Using the unnamed code with HSE06, gap between filled and empty levels and maximum atomic spin moment were calculated for 6 lead-doped crystals that contain oxygen. The table gives the results. Before these calculations, all structures had been relaxed using PBE.

| crystal | crystal structure | defect | gap between filled and empty levels (eV) | max. spin moment of an atom (μB) |
|---|---|---|---|---|
| AlFe2BiO6 | R3 | Pb-doped, cell of 40 atoms | 2.1 | 3.953 |
| ScB3O6 | C2 | Pb-doped, cell of 40 atoms | 1.2 | 0.173 |
| ScAlMgO4 | R3m | Pb-doped, cell of 28 atoms | 0.5 | 0.186 |
| ScInO3 | R3c | Pb-doped, cell of 40 atoms | 1.1 | 0.166 |
| Ba2NaCu2AgO4 | P-1 | Pb-doped, cell of 30 atoms | 1.3 | 0.073 |
| AlGa3O6 | Cm | Pb-doped, cell of 30 atoms | 0.7 | 0.210 |

Within this set, the maximum atomic spin moment cannot be read off from the gap between filled and empty levels. Splitting the table, the 3 crystals that contain aluminium give a mean maximum atomic spin moment of 1.450 μB, and the remaining ones 0.137 μB.